The following table contains the surface energy and mean nearest-neighbour distance of 12 films with (11-20) faces that contain nitrogen. All values are calculated, using PET-OMAD-S in UPET.

```
crystal          crystal structure    film  surface energy (J/m²)  mean nearest-neighbour distance (Å)
TaNbCN(11-20)                 P3m1   6.0 Å                    3.2                                2.077
Al2PN(11-20)                  P3m1   8.6 Å                    0.4                                1.981
MgCN2(11-20)              P6_3/mmc   6.5 Å                    0.7                                1.443
MgSiN2(11-20)                 P3m1  10.8 Å                    0.9                                1.772
Al2GaN3(11-20)               P-3m1   5.8 Å                    2.6                                1.920
Nb2CN(11-20)                 P-6m2   7.4 Å                    2.7                                2.128
Re3N(11-20)                  P-6m2   7.0 Å                    3.7                                2.203
Y2ScInN4(11-20)               R-3m   8.3 Å                    2.2                                2.211
TaN(11-20)                 WC type   8.9 Å                    3.0                                2.133
TaNbN(11-20)                  P3m1   6.2 Å                    2.8                                2.074
Al3InN4(11-20)                P3m1   6.4 Å                    1.8                                1.862
NbVN2(11-20)                  P3m1   6.2 Å                    1.5                                1.882
```

There is a general tendency for the surface energy to be higher in crystals whose mean nearest-neighbour distance is larger. Comparing Y2ScInN4(11-20) with TaNbCN(11-20) gives a counterexample. The mean nearest-neighbour distance is larger for Y2ScInN4(11-20) (2.211 Å against 2.077 Å), while the surface energy is lower (2.2 J/m² against 3.2 J/m²). The comparison of Al2PN(11-20) with Al3InN4(11-20) gives one more exception. Al2PN(11-20) has the larger mean nearest-neighbour distance (1.981 Å, against 1.862 Å for Al3InN4(11-20)), while its surface energy of 0.4 J/m² is nonetheless lower than the 1.8 J/m² found for Al3InN4(11-20).